## Films that contain nickel and their calculated work function and density of states near the Fermi level

For 14 films that contain nickel, the work function and density of states near the Fermi level were obtained from PBE calculations in GPAW and are collected in the following table. The structures used here were obtained from a preceding relaxation with PBEsol.

| crystal | crystal structure | film | work function (eV) | DOS within 0.2 eV of the Fermi level (states/eV per atom) |
|---|---|---|---|---|
| Al2Ni2Pt(0001) | – | 10 Å, Pt at the surface | 4.501 | 0.523 |
| TiNiSi2(100) | – | 8 Å, Ti at the surface | 4.284 | 0.451 |
| TiNiGe2(100) | Pmn2_1 | 7.8 Å | 4.279 | 0.589 |
| NiPdSi2(100) | Pmn2_1 | 10.2 Å | 4.697 | 0.368 |
| AlNi(110) | – | 12 Å, Al at the surface | 4.767 | 0.476 |
| FeNi(110) | – | 10 Å, Fe at the surface | 4.638 | 0.851 |
| ZnNiAs2Te2(100) | Pmn2_1 | 8.7 Å | 4.473 | 0.243 |
| CoNiSi4(100) | Pmmn | 7.5 Å | 4.978 | 0.409 |
| Zn2GaInNi4(110) | – | 8 Å, In at the surface | 4.393 | 0.549 |
| ZnGaNi2(110) | – | 8 Å, Ga at the surface | 4.717 | 0.534 |
| TiNbNi2Si4(100) | – | 8 Å, Nb at the surface | 4.356 | 0.522 |
| VNiPt(001) | – | 8 Å, Pt at the surface | 5.083 | 1.075 |
| Ni3Cu2Si4(111) | – | 9 Å, Cu at the surface | 4.216 | 0.416 |
| VNi2(001) | – | 8 Å, Ni at the surface | 4.877 | 1.407 |

Among the crystals considered, VNi2(001) has the highest density of states near the Fermi level, at 1.407 states/eV per atom, while the lowest density of states near the Fermi level, 0.243 states/eV per atom, is obtained for ZnNiAs2Te2(100). When the density of states near the Fermi level is compared with the work function, no clear pattern emerges.